### Calculated formation energies of crystals of space group P3m1

The table collects calculated formation energies for 6 crystals of space group P3m1. The method was rev-vdW-DF2, and the program Quantum ESPRESSO 7.5. Unlike the other columns, the mean atomic mass was not calculated but taken from the formula.

| crystal | mean atomic mass (u) | formation energy (eV/atom) |
|---|---|---|
| Ge2SbAsTe5 | 108.9 | -0.08 |
| Ga2InB3P6 | 39.4 | 0.17 |
| GaInTe2 | 109.9 | -0.29 |
| TaPt3Se7S | 112.6 | -0.51 |
| Ti5Ge3Sn3C5 | 54.6 | 0.27 |
| Hf3SnTe6Se2 | 131.5 | -0.57 |

The formation energy ranges from -0.57 eV/atom for Hf3SnTe6Se2 to 0.27 eV/atom for Ti5Ge3Sn3C5. As a rule, though not always, the crystals whose mean atomic mass is higher are those whose formation energy is lower. An exception is Ti5Ge3Sn3C5: its mean atomic mass is higher than that of Ga2InB3P6 (54.6 u against 39.4 u), yet its formation energy is higher (0.27 eV/atom against 0.17 eV/atom). If we separate the 3 crystals that contain tellurium from the rest, we find a mean formation energy of -0.31 eV/atom for them and of -0.02 eV/atom for the others.